Below are the minimum direct gap and ionisation energy of 6 films that contain sulfur, all computed with HSE06 using VASP. The geometries used here were relaxed with PBEsol beforehand.

```
crystal        crystal structure    film  minimum direct gap (eV)  ionisation energy (eV)
BaS(110)               rock salt   6.7 Å                      2.0                    3.99
Zn2SeS(100)               Pmn2_1   7.8 Å                      3.6                    6.67
PdSeS(100)                Pca2_1   8.7 Å                      0.7                    4.99
CdHgS2(11-20)               P3m1   8.3 Å                      2.3                    6.50
Pb2SeS(11-20)               P3m1  10.1 Å                      2.0                    4.76
Cd2SeS(11-20)               P3m1   8.4 Å                      2.7                    6.58
```

Zn2SeS(100) has the highest ionisation energy in the table, 6.67 eV, and BaS(110) the lowest ionisation energy, 3.99 eV. A higher ionisation energy tends to go with a larger minimum direct gap. Not all crystals follow this. PdSeS(100) has a higher ionisation energy than BaS(110) (4.99 eV against 3.99 eV) but a smaller minimum direct gap (0.7 eV against 2.0 eV).